Here are 15 point defects in crystals that contain phosphorus, each with its distance to the site's neighbours and change in volume per atom. The numbers come from calculations with PET-MAD-S 1.6, run in UPET 0.3.1.

| crystal | crystal structure | defect | mean distance to neighbours (Å) | change in volume (%) |
|---|---|---|---|---|
| Al2AsP | Pm | 16.7% C | 2.03 | −4.359 |
| SrCd2AsP | P4mm | 8.33% Ag | 2.87 | −0.552 |
| Ga4SbAs2P | R3m | 12.5% Si | 2.38 | −0.496 |
| GaIn2AsP2 | P3m1 | 16.7% Si | 2.46 | −0.272 |
| Al5AsP4 | I-4m2 | S-doped, cell of 30 atoms | 2.44 | −0.188 |
| Li3LaSbP | P3m1 | 16.7% Mg | 2.92 | 0.086 |
| Al2InAsP2 | Imm2 | Sn-doped, cell of 30 atoms | 2.57 | 0.150 |
| Ga2In2SbP3 | Amm2 | 8.33% Si | 2.50 | 0.254 |
| GaInSbP | P3m1 | 11.1% Si, −2.4% biaxial strain in the (0001) plane | 2.50 | 0.257 |
| B3P2N | Cmc2_1 | C-doped, cell of 48 atoms | 1.64 | 0.307 |
| Al5Ga3AsP7 | R3m | Sn-doped, cell of 48 atoms | 2.51 | 0.995 |
| AlGaSbP | R3m | Se-doped, cell of 28 atoms | 2.66 | 1.790 |
| Ga4As3P | R3m | 16.7% Te | 2.74 | 4.944 |
| Ga5As4P | R3m | 25% Bi | 2.66 | 7.496 |
| Al2In2PN3 | Pmm2 | 16.7% Ge | 2.39 | 10.906 |

In this table, the distance to the site's neighbours and the change in volume per atom show no clear relation. Of all the crystals here, Al2In2PN3 with 16.7% Ge has the largest change in volume per atom, at 10.906 %. Al2AsP with 16.7% C has the smallest, at −4.359 %.